### Computed volume per atom and density for crystals of space group P4/mmm

Listed below are 8 crystals of space group P4/mmm together with their volume per atom and density. These values were obtained from calculations with PBE performed in VASP. The column for the mean atomic mass was determined by the formula of each compound, not by the calculations.

```
crystal    volume per atom (Å³)  density (g/cm³)  mean atomic mass (u)
CsYPt2Se4                  28.2             6.82                115.98
LuIn2BrO2                  20.9             6.86                 86.09
ScSbSe3                    26.3             5.09                 80.73
Zn                         18.3             5.95                 65.38
BaZr2O3                    18.1             5.63                 61.30
K3Ge                       42.0             1.88                 47.48
Mg5TlO4                    12.3             5.26                 38.99
ZnSi2N2                    13.0             3.81                 29.91
```

On the whole, the mean atomic mass increased with the density, so that crystals with a higher density mostly had a higher mean atomic mass. A comparison of BaZr2O3 and ScSbSe3 gave a contrary result: BaZr2O3 had a higher density (5.63 g/cm³, against 5.09 g/cm³ for ScSbSe3), but its mean atomic mass was lower (61.30 u, against 80.73 u). ScSbSe3 was less dense than BaZr2O3 even though its atoms were heavier. The explanation was the volume per atom, which was 26.3 Å³ for ScSbSe3 compared with 18.1 Å³ for BaZr2O3. The highest density in the table was found for LuIn2BrO2 (6.86 g/cm³), the lowest for K3Ge (1.88 g/cm³).